I calculated the minimum direct gap, density, maximum zone-centre phonon frequency without LO shift and volume per atom of 9 crystals of three elements with PBEsol, running the unnamed code, and set out the values in the table below.

| crystal | structure | minimum direct gap (eV) | density (g/cm³) | max. phonon at Γ, no LO shift (cm⁻¹) | volume per atom (Å³) |
|---|---|---|---|---|---|
| ZrSiO4 | C2/m | 4.37 | 4.19 | 1032 | 12.1 |
| YAgO2 | P6_3/mmc | 2.85 | 5.88 | 652 | 16.1 |
| Na2GeO2 | P2_12_12_1 | 2.71 | 3.39 | 672 | 14.8 |
| Mg5CdS6 | C2/m | 2.00 | 3.31 | 333 | 17.8 |
| InAlN2 | C2/m | 1.71 | 6.63 | 683 | 10.6 |
| VCu3S4 | P-43m | 1.41 | 4.09 | 451 | 18.8 |
| Sc3Ga2N5 | Immm | 1.03 | 5.46 | 646 | 10.5 |
| Ca6As3P | R-3m | 0.87 | 2.66 | 266 | 30.9 |
| AgGaS2 | R3m | 0.75 | 5.40 | 371 | 18.6 |

No crystal in the table exceeds Ca6As3P in volume per atom (30.9 Å³), and none falls below Sc3Ga2N5 (10.5 Å³). There is a tendency, though not a strict one, for the volume per atom to decrease as the maximum zone-centre phonon frequency without LO shift increases. I note an exception in ZrSiO4 and Sc3Ga2N5. Although ZrSiO4 has a higher maximum zone-centre phonon frequency without LO shift (1032 cm⁻¹) than Sc3Ga2N5 (646 cm⁻¹), its volume per atom of 12.1 Å³ is larger than the 10.5 Å³ found for Sc3Ga2N5.